The following table gives the Poisson's ratio, lattice thermal conductivity at 300 K, Debye temperature and Young's modulus for 10 crystals of two elements. Every entry is the result of a PET-MAD-S 1.6 calculation performed with UPET.

| crystal | structure | Poisson's ratio | lattice thermal conductivity at 300 K (W/(m K)) | elastic Debye temperature (K) | Young's modulus (GPa) |
|---|---|---|---|---|---|
| Si5Sn | P3m1 | 0.25 | 43.7 | 437 | 111 |
| BN | wurtzite | 0.12 | 669.4 | 1871 | 839 |
| RuP2 | Pnnm | 0.15 | 23.2 | 595 | 282 |
| SiC | wurtzite | 0.17 | 465.1 | 1099 | 403 |
| SiC | zinc blende | 0.17 | 464.3 | 1100 | 403 |
| RuAs2 | Pnnm | 0.18 | 32.3 | 481 | 275 |
| TiO2 | I4_1/amd | 0.37 | 8.6 | 547 | 143 |
| BeS | zinc blende | 0.22 | 162.9 | 720 | 163 |
| FeSe2 | Pnnm | 0.19 | 27.4 | 459 | 216 |
| ZnSe | wurtzite | 0.30 | 19.0 | 273 | 74 |

No crystal in the table exceeds BN in lattice thermal conductivity at 300 K (669.4 W/(m K)), and none falls below TiO2 (8.6 W/(m K)). I find that Debye temperature and lattice thermal conductivity at 300 K tend to rise together: where the Debye temperature is higher, the lattice thermal conductivity at 300 K is usually higher as well. A counterexample: RuP2 (Debye temperature 595 K, lattice thermal conductivity at 300 K 23.2 W/(m K)) and Si5Sn (Debye temperature 437 K, lattice thermal conductivity at 300 K 43.7 W/(m K)). The Debye temperature of RuP2 is higher, yet its lattice thermal conductivity at 300 K is lower.